Calculated values of density and volume per atom for crystals that contain zirconium

The table lists the density and volume per atom of 14 crystals that contain zirconium, which we calculate with rigid-ion Morse in LAMMPS 22 Jul 2025. We take the mean atomic mass from the formula, not from the calculations.

```json
[
  {"crystal": "ZrSiO4 (Imm2)", "mean atomic mass (u)": 30.55, "density (g/cm³)": 2.0, "volume per atom (Å³)": 25.1},
  {"crystal": "BaZrSi3O9 (P-6c2)", "mean atomic mass (u)": 32.63, "density (g/cm³)": 3.7, "volume per atom (Å³)": 14.7},
  {"crystal": "Ca6ZrO8 (Fm-3m)", "mean atomic mass (u)": 30.65, "density (g/cm³)": 3.5, "volume per atom (Å³)": 14.5},
  {"crystal": "BaCaZr2O6 (Amm2)", "mean atomic mass (u)": 45.59, "density (g/cm³)": 5.2, "volume per atom (Å³)": 14.4},
  {"crystal": "CaZrO3 (cubic perovskite)", "mean atomic mass (u)": 35.86, "density (g/cm³)": 4.2, "volume per atom (Å³)": 14.0},
  {"crystal": "Mg2ZrSnO6 (Fm-3m)", "mean atomic mass (u)": 35.45, "density (g/cm³)": 4.4, "volume per atom (Å³)": 13.3},
  {"crystal": "ZrO2 (rutile)", "mean atomic mass (u)": 41.07, "density (g/cm³)": 5.3, "volume per atom (Å³)": 12.8},
  {"crystal": "SrCaZrTiO6 (P4/n)", "mean atomic mass (u)": 36.28, "density (g/cm³)": 4.7, "volume per atom (Å³)": 12.7},
  {"crystal": "ZrO2 (Pbcn)", "mean atomic mass (u)": 41.07, "density (g/cm³)": 5.4, "volume per atom (Å³)": 12.6},
  {"crystal": "Zr2TiSnO8 (I-42m)", "mean atomic mass (u)": 39.75, "density (g/cm³)": 6.0, "volume per atom (Å³)": 11.1},
  {"crystal": "MgZr2ZnO6 (Cm)", "mean atomic mass (u)": 36.81, "density (g/cm³)": 5.5, "volume per atom (Å³)": 11.1},
  {"crystal": "ZrGeO4 (Pmmn)", "mean atomic mass (u)": 37.98, "density (g/cm³)": 5.8, "volume per atom (Å³)": 10.9},
  {"crystal": "ZrSiGe2O8 (Immm)", "mean atomic mass (u)": 32.71, "density (g/cm³)": 5.5, "volume per atom (Å³)": 10.0},
  {"crystal": "ZrSiGe2O8 (P-1)", "mean atomic mass (u)": 32.71, "density (g/cm³)": 5.5, "volume per atom (Å³)": 9.9}
]
```

- Sorting the rows by volume per atom shows that the density mostly drops along the way, so a larger volume per atom tends to mean a lower density.
- Zr2TiSnO8 and ZrSiGe2O8 (P-1) go against this tendency: Zr2TiSnO8 has the larger volume per atom (11.1 Å³ against 9.9 Å³), yet its density is higher, 6.0 g/cm³ against 5.5 g/cm³.
- The mean atomic mass of Zr2TiSnO8 is 39.75 u, while that of ZrSiGe2O8 (P-1) is 32.71 u. This difference outweighs the larger volume per atom of Zr2TiSnO8 and makes it the denser crystal.
- Likewise, BaCaZr2O6 shows the larger volume per atom (14.4 Å³, compared with 13.3 Å³ for Mg2ZrSnO6), while its density is higher: 5.2 g/cm³ against 4.4 g/cm³ for Mg2ZrSnO6.
- Although BaCaZr2O6 has the larger volume per atom, it is the denser of the two because its atoms are heavier on average, at 45.59 u against 35.45 u for Mg2ZrSnO6.
- With almost equal volume per atom, 14.5 Å³ for Ca6ZrO8 and 14.4 Å³ for BaCaZr2O6, the two crystals still differ clearly in density (3.5 g/cm³ and 5.2 g/cm³).
- For the remaining crystals the mean volume per atom is 14.2 Å³, while for the 3 that contain germanium it is 10.3 Å³.
- ZrSiGe2O8 (P-1) gives the smallest volume per atom we find in this table, 9.9 Å³, while ZrSiO4 gives the largest volume per atom, 25.1 Å³.